I calculated the mean nearest-neighbour distance and density of states near the Fermi level of 7 crystals of space group P4/mmm that contain oxygen with PBEsol. The program used was SIESTA. The results are collected in the table. The mean atomic mass column was not calculated. It comes from the formula of each crystal.

```
crystal,mean nearest-neighbour distance (Å),DOS within 0.2 eV of the Fermi level (states/eV per atom),mean atomic mass (u)
Ba2NbBiO6,2.25,0.120,67.25
ZnAl2SiO6,1.91,0.147,24.34
NaLaTa2O6,2.15,0.269,61.98
Ca2VInO6,2.07,0.070,34.19
Ca2TaBiO6,2.21,0.097,56.61
BaAl2SnO6,2.02,0.238,40.60
Ba3CaN2O,2.51,0.638,70.87
```

The mean nearest-neighbour distance ranges from 1.91 Å for ZnAl2SiO6 to 2.51 Å for Ba3CaN2O. The columns for mean nearest-neighbour distance and mean atomic mass show a trend. The mean atomic mass mostly increases as the mean nearest-neighbour distance increases. One exception can be seen when Ca2VInO6 is compared with BaAl2SnO6. Ca2VInO6 has the larger mean nearest-neighbour distance, 2.07 Å against 2.02 Å. But its mean atomic mass is lower, 34.19 u against 40.60 u.